# Crystals with the wurtzite structure: static permittivity, electronic permittivity, lattice parameter c and mean nearest-neighbour distance

The table below lists the static permittivity, electronic permittivity, lattice parameter c and mean nearest-neighbour distance of 6 crystals with the wurtzite structure, calculated with r2SCAN+D3(BJ) in the unnamed plane-wave code.

```
crystal  static relative permittivity  electronic relative permittivity  c (Å)  mean nearest-neighbour distance (Å)
AlSb                            11.24                             9.974  7.145                               2.6592
AlAs                            10.12                             8.162  6.560                               2.4453
GaN                              9.76                             5.386  5.168                               1.9400
AlP                              9.52                             7.372  6.327                               2.3603
BP                               8.78                             8.674  5.274                               1.9511
AlN                              8.09                             4.186  4.961                               1.8820
```

The largest mean nearest-neighbour distance in the table belongs to AlSb, with 2.6592 Å. The smallest belongs to AlN, with 1.8820 Å. Every crystal holds the same rank by lattice parameter c as by mean nearest-neighbour distance. In the series AlN 1.8820 Å, AlP 2.3603 Å, AlAs 2.4453 Å, AlSb 2.6592 Å, one element moves down a group of the periodic table, and the mean nearest-neighbour distance rises at each step.